### Films with (010) faces that contain chlorine and their computed surface energy and band gap

The surface energy and band gap shown in the table for 12 films with (010) faces that contain chlorine are not measured but computed, using PBE as implemented in GPAW.

\begin{tabular}{lrrrr}
\hline
crystal & crystal structure & film & surface energy (J/m²) & band gap (eV) \\
\hline
Y2Cl3(010) & C2/m & 5.8 Å & 0.592 & 0.00 \\
Bi4PClO4(010) & C2/m & 5.8 Å & 0.535 & 0.00 \\
Cu2ICl(010) & Pmc2\_1 & 21.0 Å & 0.035 & 0.82 \\
Cs3ClO(010) & Pnma & 9.0 Å & 0.129 & 1.17 \\
Na2MnCl4(010) & Pbam & 6.0 Å & 0.210 & 2.04 \\
BiSeCl(010) & Pnma & 8.3 Å & 0.243 & 2.06 \\
GaCuAsCl(010) & Cc & 3.9 Å & 0.145 & 2.21 \\
CsGeBr2Cl(010) & Cm & 8.0 Å & 0.059 & 3.02 \\
KCdCl3(010) & Pnma & 6.1 Å & 0.139 & 3.57 \\
Na3ScCl6(010) & P2\_1/c & 7.2 Å & 0.209 & 3.65 \\
Cs2BrCl(010) & C2/m & 12.8 Å & 0.170 & 3.81 \\
BaCl2(010) & Pnma & 7.1 Å & 0.246 & 5.21 \\
\hline
\end{tabular}

For this set of crystals, the surface energy and the band gap vary largely independently of one another.